**Maximum atomic spin moment and mean nearest-neighbour distance of crystals that contain cobalt**

For 17 crystals that contain cobalt, the maximum atomic spin moment and mean nearest-neighbour distance were calculated with r2SCAN, using VASP 6.6.1, and the results are collected in the following table. The mean atomic mass is included for reference. It is derived from the formula, not from the calculations.

| crystal | structure | max. spin moment of an atom (μB) | mean nearest-neighbour distance (Å) | mean atomic mass (u) |
|---|---|---|---|---|
| Co3Mo | Cu3Au type | 0.518 | 2.5193 | 68.2 |
| AlCo | P2_13 | 0.775 | 2.3580 | 43.0 |
| BaCoO3 | P6_3/mmc | 0.797 | 2.0638 | 48.9 |
| Al2CoNi | Heusler | 1.094 | 2.4755 | 42.9 |
| V3GaCo4 | I4/mmm | 1.307 | 2.4560 | 57.3 |
| Co2NiO4 | spinel | 1.551 | 1.9095 | 34.4 |
| Co5Pd | P-3m1 | 1.979 | 2.4775 | 66.8 |
| Co2NiPt | Pmmm | 2.026 | 2.4476 | 92.9 |
| CoNi3 | P6_3/mmc | 2.031 | 2.4569 | 58.8 |
| CoNi4Pd2Pt | P4mm | 2.149 | 2.4903 | 87.7 |
| CoPt | P4/mmm | 2.154 | 2.6572 | 127.0 |
| CdCo4O5 | I-4m2 | 2.632 | 1.9919 | 42.8 |
| FeCoNi2 | P4mm | 2.900 | 2.4561 | 58.0 |
| AlGaFe2Co4 | P4/nmm | 2.914 | 2.4501 | 55.5 |
| FeCo2Pt | Heusler | 3.064 | 2.5416 | 92.2 |
| FeCoNiPt | P4mm | 3.214 | 2.4294 | 92.1 |
| MnFe2CoPt2 | P4/mmm | 4.057 | 2.5682 | 102.6 |

As the mean atomic mass increases, the mean nearest-neighbour distance mostly increases too. Not every pair follows this pattern. For FeCoNiPt the mean atomic mass is 92.1 u and for Al2CoNi it is 42.9 u, so FeCoNiPt has the higher mean atomic mass, yet the mean nearest-neighbour distance of FeCoNiPt, 2.4294 Å, is smaller than the 2.4755 Å of Al2CoNi. Likewise, Co2NiPt has a higher mean atomic mass than Co5Pd, 92.9 u as opposed to 66.8 u, but its mean nearest-neighbour distance of 2.4476 Å is smaller than that of Co5Pd, which is 2.4775 Å. The mean nearest-neighbour distance is largest for CoPt, at 2.6572 Å, and smallest for Co2NiO4, at 1.9095 Å.

It should be kept in mind that such calculations do not establish whether every one of these crystals can be made. Some are known only on paper.